# Calculated minimum direct gaps of crystals of three elements

The table lists the minimum direct gaps of 11 crystals of three elements, which we calculate with r2SCAN in VASP. All structures have already been relaxed with r2SCAN+rVV10, and we use them as they are. The mean atomic mass does not come from the calculations: it follows from the formula.

| crystal | mean atomic mass (u) | minimum direct gap (eV) |
|---|---|---|
| GeBi2Te4 (R3m) | 143.00 | 0.5 |
| InBN2 (Pmm2) | 38.41 | 0.5 |
| Pb4Se3S (Pmm2) | 137.22 | 0.6 |
| HfPtSe4 (C2/m) | 114.91 | 0.7 |
| Ge5Sn3Se8 (P1) | 84.44 | 1.1 |
| PbSnS2 (P3m1) | 97.51 | 1.1 |
| Cd2SeS (Amm2) | 83.96 | 1.2 |
| TiGeO3 (R-3) | 33.70 | 1.6 |
| NiPS3 (C2/m) | 37.17 | 1.7 |
| CdPbO2 (P4/nmm) | 87.90 | 1.9 |
| InB2N3 (Fmm2) | 29.74 | 3.5 |

The minimum direct gap tends to fall as the mean atomic mass rises: where the mean atomic mass is higher, the minimum direct gap is mostly smaller. PbSnS2 and InBN2 go against this tendency. The mean atomic mass of PbSnS2 is higher (97.51 u against 38.41 u), yet its minimum direct gap is larger (1.1 eV against 0.5 eV).